This report covers 10 crystals of space group Amm2. For each of them I calculated the Debye temperature, density, formation energy and Young's modulus with PET-OMat-S in UPET 0.3.1, and the table gives the values.

| crystal | elastic Debye temperature (K) | density (g/cm³) | formation energy (eV/atom) | Young's modulus (GPa) |
|---|---|---|---|---|
| GdYGe2 | 299 | 6.92 | -0.866 | 114.38 |
| La2AuPt | 149 | 10.39 | -1.014 | 50.68 |
| VWSi2Ge2 | 520 | 8.47 | -0.169 | 298.67 |
| NbWSi4 | 427 | 7.45 | -0.202 | 189.21 |
| Al2Co3Cu3 | 401 | 7.44 | -0.169 | 148.06 |
| Y3Sc3FeP2 | 330 | 4.54 | -0.717 | 87.83 |
| GaInB6Sb8 | 333 | 5.92 | 0.394 | 115.75 |
| CdHg3TeSeS2 | 151 | 6.78 | -0.232 | 36.39 |
| Zr2TiMoN2 | 509 | 6.91 | -1.086 | 245.44 |
| ZrNbZn2 | 290 | 7.38 | -0.096 | 101.68 |

I find the highest Debye temperature for VWSi2Ge2, at 520 K, and the lowest Debye temperature for La2AuPt, at 149 K. Broadly, a crystal with a higher Young's modulus also has a higher Debye temperature in these results. The trend fails for GdYGe2 and Y3Sc3FeP2. GdYGe2 leads in Young's modulus, 114.38 GPa to 87.83 GPa, and yet its Debye temperature of 299 K is lower than the 330 K of Y3Sc3FeP2.